# Films that contain zinc, with calculated mean nearest-neighbour distance and surface energy

The following values of mean nearest-neighbour distance and surface energy were obtained by calculation for 13 films that contain zinc. All calculations used PET-OMat-S as implemented in UPET.

```
crystal          crystal structure    film  mean nearest-neighbour distance (Å)  surface energy (J/m²)
BaZn2Ga2(100)               P4/nmm   6.8 Å                               2.7875                   0.62
ZnCd4Te5(100)                 Imm2   4.6 Å                               2.7212                   0.16
MgZnTe2(110)                Pmc2_1   3.9 Å                               2.6457                   0.21
MgZn4Te5(11-20)                R3m   6.5 Å                               2.6442                   0.26
ZnCdTeSe(11-20)                R3m   6.4 Å                               2.5395                   0.26
ZnHgSe2(11-20)                P3m1   6.3 Å                               2.4901                   0.15
ZnHgS2(11-20)                 P3m1   3.9 Å                               2.3295                   0.15
MgZn2SeS2(100)               I-4m2   4.0 Å                               2.3182                   0.33
MgZn4S5(100)                  Imm2   3.8 Å                               2.2818                   0.34
ZnS(10-10)                  P6_3mc  10.9 Å                               2.2687                   0.73
ZnO(110)                 rock salt   6.1 Å                               2.0235                   1.29
MgZn3O4(010)                  Amm2  11.9 Å                               1.9369                   2.46
ZnGeN2(010)                 P2_1/c  12.7 Å                               1.8870                   1.23
```

- The largest mean nearest-neighbour distance in the table is that of BaZn2Ga2(100), at 2.7875 Å, and the smallest is that of ZnGeN2(010), at 1.8870 Å.
- The data indicate that a smaller mean nearest-neighbour distance is usually found alongside a higher surface energy.
- BaZn2Ga2(100) and ZnHgS2(11-20) do not follow the tendency. The surface energy is 0.62 J/m² for BaZn2Ga2(100) and 0.15 J/m² for ZnHgS2(11-20), so higher for BaZn2Ga2(100), while the mean nearest-neighbour distance of BaZn2Ga2(100) (2.7875 Å) is larger than that of ZnHgS2(11-20) (2.3295 Å).